I ran HSE06 calculations in the unnamed code on 8 crystals of space group Pm-3m, and the table below collects their minimum direct gap, lattice parameter a and density.

```
crystal,minimum direct gap (eV),a (Å),density (g/cm³)
Sr3CaO4,4.862,5.08,4.66
BaSr3O4,3.915,5.26,5.29
Sr3MgO4,3.544,5.00,4.68
CaCd3O4,2.419,4.72,6.95
Sr3PbO4,2.171,5.16,6.44
Sr3CdO4,2.135,5.05,5.67
Mg4TeSe3,2.012,5.60,4.37
SrCd3O4,1.685,4.82,7.25
```

On the whole, a larger lattice parameter a mostly comes with a lower density here. Sr3PbO4 and Sr3MgO4 do not fit the tendency. With 5.16 Å against 5.00 Å, Sr3PbO4 has the larger lattice parameter a, while its density of 6.44 g/cm³ is higher than the 4.68 g/cm³ of Sr3MgO4.